Let us work through a set of 10 crystals that contain copper. Their effective hole mass, minimum direct gap and volume per atom were calculated with VASP 6.6.1 at the r2SCAN level and are listed below.

| crystal | structure | hole mass (mₑ) | minimum direct gap (eV) | volume per atom (Å³) |
|---|---|---|---|---|
| SrCu2O2 | I4_1/amd | 0.78 | 2.1 | 14.7 |
| NbCu3Se4 | P-43m | 0.65 | 2.0 | 22.8 |
| K3Cu3As2 | R-3m | 0.91 | 1.5 | 24.4 |
| Y2CuPSe2 | I-4m2 | 1.13 | 1.4 | 28.2 |
| KCu2BN2 | I4/mmm | 1.26 | 1.0 | 12.0 |
| TlCu7O4 | C2/m | 0.51 | 0.8 | 14.5 |
| Cu3AgBr4 | P-43m | 0.67 | 0.8 | 24.4 |
| Sc4Cu2AsPSe4 | C222 | 1.05 | 0.7 | 25.2 |
| InCd2CuS4 | I-42m | 0.39 | 0.6 | 23.3 |
| CdCu2GeSe2S2 | C2 | 0.27 | 0.4 | 21.4 |

The volume per atom and the effective hole mass do not seem to follow each other here in any clear way. The largest volume per atom in the table belongs to Y2CuPSe2 (28.2 Å³). The smallest belongs to KCu2BN2 (12.0 Å³). The mean volume per atom is 24.4 Å³ for the 4 crystals that contain selenium and 18.9 Å³ for those that do not.